# Table of Fermi velocity and density of states near the Fermi level for crystals with the hcp structure

This table covers 7 crystals with the hcp structure. The Fermi velocity and density of states near the Fermi level shown for each were calculated with LDA, with FLEUR as the code. All calculations start from structures relaxed with r2SCAN.

```
crystal  mean Fermi velocity (×10⁵ m/s)  DOS within 0.2 eV of the Fermi level (states/eV per atom)
Nb                                  4.7                                                        1.4
Ir                                  5.3                                                        1.2
Re                                  5.6                                                        0.9
Ru                                  6.5                                                        0.8
Sn                                 12.0                                                        0.5
Ag                                 13.4                                                        0.3
Cd                                 13.9                                                        0.2
```

The highest Fermi velocity in the table belongs to Cd (13.9 ×10⁵ m/s), and the lowest to Nb (4.7 ×10⁵ m/s). A crystal that comes first by density of states near the Fermi level comes last by Fermi velocity, and so on through the whole table.